This table gives calculated electron affinity and surface energy for 12 films with (100) faces. The method is PBEsol, and the calculations were done in VASP 6.6.1.

| crystal | crystal structure | film | electron affinity (eV) | surface energy (J/m²) |
|---|---|---|---|---|
| YVO4(100) | I4_1/amd | 3.6 Å | 3.73 | 0.65 |
| AgAuS(100) | Cmcm | 4.5 Å | 3.14 | 0.21 |
| AlGa2As2N(100) | Imm2 | 3.7 Å | 4.46 | 0.64 |
| CsAuO(100) | Cmcm | 8.7 Å | 1.86 | 0.24 |
| Sr2HfSnO6(100) | I4/m | 11.4 Å | 3.39 | 1.29 |
| Pb4TeSeS2(100) | C2/m | 7.0 Å | 4.85 | 0.62 |
| ZrTiO4(100) | C2 | 4.9 Å | 4.07 | 0.78 |
| In2O3(100) | Pbcn | 12.0 Å | 4.95 | 1.16 |
| Sr2ZrTiO6(100) | I4/m | 8.4 Å | 3.14 | 1.14 |
| Ga5As4P(100) | Imm2 | 4.0 Å | 3.71 | 0.59 |
| BaSrHfTiO6(100) | I-4 | 5.7 Å | 1.33 | 1.01 |
| Ga3In2As5(100) | C2 | 13.8 Å | 3.89 | 0.82 |

Sorted by electron affinity, the crystals show no orderly pattern in their surface energies.